Calculated mean nearest-neighbour distance, density of states near the Fermi level, maximum zone-centre phonon frequency without LO shift and minimum optical phonon frequency for crystals that contain oxygen

The table below lists the mean nearest-neighbour distance, density of states near the Fermi level, maximum zone-centre phonon frequency without LO shift and minimum optical phonon frequency of 18 crystals that contain oxygen, all calculated with PBEsol in the unnamed plane-wave code.

```
crystal      structure  mean nearest-neighbour distance (Å)  DOS within 0.2 eV of the Fermi level (states/eV per atom)  max. phonon at Γ, no LO shift (cm⁻¹)  min. optical phonon at Γ (cm⁻¹)
Sr3ZnO           Pm-3m                                2.761                                                       0.96                                 224.8                               71
CaGeSnPb5O2       Amm2                                2.531                                                       0.29                                 401.4                              −66
Y3AlO            Pm-3m                                2.531                                                       0.55                                 430.8                              151
CaCd3O4          Pm-3m                                2.353                                                       0.10                                 388.3                               97
Sc3CuO           Pm-3m                                2.319                                                       1.03                                 516.2                              118
NbPb2BiO6       P4/mmm                                2.224                                                       0.21                                 703.3                             −219
TaPb2BiO6       P4/mmm                                2.222                                                       0.19                                 722.1                             −212
Ba2VInO6        P4/mmm                                2.124                                                       0.08                                 732.9                             −442
TaFePb2O6       P4/mmm                                2.105                                                       0.31                                 661.5                              −44
Hf2VO6           P-3m1                                2.091                                                       0.33                                 614.2                              −92
Zn3SnO4         P4/mmm                                2.074                                                       0.10                                 517.2                             −284
LiNb2O5           Cmmm                                2.063                                                       0.20                                 729.5                             −205
Ti6NO2           P-31m                                2.059                                                       0.67                                 595.8                              173
MgZnW2O6            R3                                1.989                                                       0.50                                 707.3                             −225
MgFeO2          P4/mmm                                1.973                                                       0.45                                 717.2                               82
ZnIn2SiO6       P4/mmm                                1.946                                                       0.13                                 845.1                             −277
CsNO              Amm2                                1.867                                                       1.31                                1469.0                              101
CoO           P4_2/mmc                                1.854                                                       1.11                                 620.6                              200
```

The lowest density of states near the Fermi level is found for Ba2VInO6 (0.08 states/eV per atom), the highest density of states near the Fermi level for CsNO (1.31 states/eV per atom). There is a general tendency for the density of states near the Fermi level to be higher where the minimum optical phonon frequency is higher. One deviation concerns CaCd3O4 and MgZnW2O6, where the minimum optical phonon frequency is higher for CaCd3O4 (97 cm⁻¹, compared with −225 cm⁻¹ for MgZnW2O6) but the density of states near the Fermi level of CaCd3O4 (0.10 states/eV per atom) is lower than that of MgZnW2O6 (0.50 states/eV per atom).

In the table of phonon frequencies, imaginary modes are listed as negative values. Their presence shows that the structure, as given, is not stable. These calculations do not establish that all of the crystals can be made, and some of them exist only on paper.